### Calculated band gaps of crystals of three elements

For 7 crystals of three elements, the band gaps are given in the following table. The values were obtained from calculations with r2SCAN+rVV10 in the unnamed plane-wave code. Unlike the other values, the mean atomic mass is not a calculated result. It is taken from the formula.

| crystal | structure | mean atomic mass (u) | band gap (eV) |
|---|---|---|---|
| BaPtSb | P-6m2 | 151 | 0.00 |
| Hf2N2O | Cc | 80 | 2.83 |
| CuInS2 | chalcopyrite | 61 | 0.36 |
| BiVO4 | I4_1/a | 54 | 2.37 |
| YCuF4 | I-4 | 38 | 1.75 |
| CaV2O6 | C2/m | 26 | 3.16 |
| Al2SiO5 | Pnnm | 20 | 5.55 |

The smallest band gap in this set, 0.00 eV, belongs to BaPtSb, and the largest band gap, 5.55 eV, belongs to Al2SiO5. It can be seen that mean atomic mass and band gap mostly run in opposite directions: the crystals with a higher mean atomic mass usually have a smaller band gap. Not all crystals follow the trend, as Hf2N2O and YCuF4 show. The mean atomic mass is higher for Hf2N2O (80 u versus 38 u), but the band gap of Hf2N2O, 2.83 eV, is larger than that of YCuF4, 1.75 eV. If only the 4 crystals that contain oxygen are considered, a mean band gap of 3.48 eV is obtained, compared with 0.70 eV for the remaining crystals.